Here are the density of states near the Fermi level and Fermi velocity of 15 elemental crystals. None of these values is taken from experiment: each comes from my own LDA calculation in Quantum ESPRESSO. Before these calculations, I relaxed the crystal structures with PBEsol.

| crystal | DOS within 0.2 eV of the Fermi level (states/eV per atom) | mean Fermi velocity (×10⁵ m/s) |
|---|---|---|
| Zn (hcp) | 0.2 | 14.911 |
| Ga (Cmce) | 0.2 | 7.809 |
| Ag (hcp) | 0.3 | 13.397 |
| Au (C2/m) | 0.3 | 12.545 |
| Au (R-3m) | 0.3 | 12.684 |
| Cu (fcc) | 0.3 | 10.983 |
| Cu (hcp) | 0.3 | 10.125 |
| Mg (R-3m) | 0.4 | 10.364 |
| Li (R-3m) | 0.5 | 7.567 |
| Sb (hcp) | 0.6 | 12.119 |
| Ir (fcc) | 0.9 | 8.058 |
| Fe (bcc) | 1.0 | 4.102 |
| La (fcc) | 1.8 | 4.675 |
| Ni (hcp) | 2.0 | 2.007 |
| Pd (R-3m) | 2.2 | 2.370 |

In most cases, the crystal with the higher density of states near the Fermi level has the lower Fermi velocity. Not every pair follows this. For Sb the density of states near the Fermi level is 0.6 states/eV per atom and for Ga it is 0.2 states/eV per atom, so Sb has the higher density of states near the Fermi level, yet the Fermi velocity of Sb, 12.119 ×10⁵ m/s, is higher than that of Ga, 7.809 ×10⁵ m/s. The Fermi velocity is highest for Zn, with 14.911 ×10⁵ m/s, and lowest for Ni, with 2.007 ×10⁵ m/s.